Crystals of space group Cmme: formation energy and mean nearest-neighbour distance

Calculated formation energy and mean nearest-neighbour distance (method PBE, code Quantum ESPRESSO) are tabulated for 10 crystals of space group Cmme.

```
crystal   formation energy (eV/atom)  mean nearest-neighbour distance (Å)
CoRu                            0.39                               2.4873
Cd3SbP                          0.10                               2.7401
Cd3AsP                          0.10                               2.7248
FeCo                            0.01                               2.4442
TaNb                            0.00                               2.8676
NbW                            −0.04                               2.7596
Al2CoCu                        −0.38                               2.5039
InCuO                          −0.47                               2.0189
BaNi2AsP                       −0.72                               2.4977
Pb2ClOF                        −1.59                               2.5458
```

The mean nearest-neighbour distance does not follow the formation energy in any clear way. The largest mean nearest-neighbour distance belongs to TaNb and the smallest mean nearest-neighbour distance to InCuO.